## Calculated density and volume per atom of crystals of three elements

Below we give the density and volume per atom for 13 crystals of three elements, as calculated with r2SCAN in VASP. The mean atomic mass column reflects the composition only and is not a result of the calculations.

```
crystal           mean atomic mass (u)  density (g/cm³)  volume per atom (Å³)
GaInSe2 (I4/mcm)                    86            5.452                 26.08
Al2BiP (P3m1)                       73            4.700                 25.96
Zr2Hf2O (P4/mmm)                   111           10.020                 18.41
TaNbMo3 (R3m)                      112           11.284                 16.53
ScBP2 (P-3m1)                       29            3.228                 15.14
Al2B3P5 (R3m)                       24            2.675                 14.98
Cu2AgPt (Pmm2)                     108           12.739                 14.01
Al3CoNi (Imm2)                      40            5.122                 12.88
ZrSi2N4 (P2_1/m)                    29            3.893                 12.40
Hf3WO8 (P2/m)                       71            9.630                 12.18
Mn3CrGa2 (Amm2)                     59            8.516                 11.58
CaAl2O4 (P2_1/m)                    23            3.625                 10.34
MgFeO2 (P4/mmm)                     28            4.875                  9.55
```

The table spans density values between 2.675 g/cm³, for Al2B3P5, and 12.739 g/cm³, for Cu2AgPt. The mean atomic mass and the density follow a common trend: where the mean atomic mass is higher, the density is usually higher too. The trend does not hold for GaInSe2 and Hf3WO8. Although the mean atomic mass of GaInSe2 is higher (86 u against 71 u), its density is lower (5.452 g/cm³ against 9.630 g/cm³). Although the atoms of GaInSe2 are heavier, GaInSe2 is the less dense of the two because they take up more room: its volume per atom is 26.08 Å³, against 12.18 Å³ for Hf3WO8. Density is the mean atomic mass divided by the volume per atom. For the 3 entries that contain phosphorus, the average density comes to 3.534 g/cm³, while the remaining entries average 7.516 g/cm³.